The table lists the maximum shift of a host atom and defect formation energy of 12 point defects in crystals that contain tantalum, calculated with PET-OMat-S in UPET 0.3.1.

| crystal | crystal structure | defect | max. shift of a host atom (Å) | defect formation energy (eV) |
|---|---|---|---|---|
| ZrTa2C3 | P-3m1 | C vacancy (next to 3 Ta and 3 Zr), cell of 23 atoms | 0.078 | 0.857 |
| Ba3MgTaNbO9 | P3m1 | Ba vacancy (site 1 of 3), cell of 29 atoms | 0.094 | 8.253 |
| BaLi2Ta2O7 | I4/mmm | Ta interstitial, cell of 25 atoms | 2.561 | 3.029 |
| Na3TaS4 | P-43m | Ta vacancy, cell of 31 atoms | 0.454 | 9.281 |
| TaMoN2 | P-3m1 | Ta-on-Mo antisite (site 1 of 2), cell of 32 atoms | 0.020 | -1.011 |
| Ta6NbCu2Ru5 | Pm | Ru-on-Cu antisite (13-fold site), cell of 28 atoms | 0.054 | -0.950 |
| Na2TaNbO6 | R-3 | Na-on-Nb antisite, cell of 40 atoms | 0.363 | 12.429 |
| TaCo3CuW | R3m | Co-on-Ta antisite, cell of 24 atoms | 0.204 | 0.996 |
| YScTa2O8 | P2 | Sc-on-Ta antisite (site 2 of 2), cell of 24 atoms | 0.120 | 3.970 |
| TiTa3C4 | Pmmm | Ti-on-Ta antisite (site 1 of 2), cell of 32 atoms | 0.016 | -0.725 |
| Ta3NbC4 | Pm-3m | C vacancy (next to 6 Ta), cell of 31 atoms | 0.089 | 0.407 |
| HfTaNb2C3 | R3m | Hf vacancy, cell of 27 atoms | 0.106 | 3.682 |

The Ti-on-Ta antisite in TiTa3C4 sits at the bottom in maximum shift of a host atom with 0.016 Å. The Ta interstitial in BaLi2Ta2O7 sits at the top with 2.561 Å. Where the maximum shift of a host atom is larger, the defect formation energy is usually higher too. The Ta interstitial in BaLi2Ta2O7 has a larger maximum shift of a host atom than the Ba vacancy in Ba3MgTaNbO9 (2.561 Å against 0.094 Å). Its defect formation energy is nevertheless lower: 3.029 eV against 8.253 eV. Averaged over the 4 crystals that contain oxygen, the maximum shift of a host atom is 0.784 Å. Averaged over the others, it is 0.128 Å.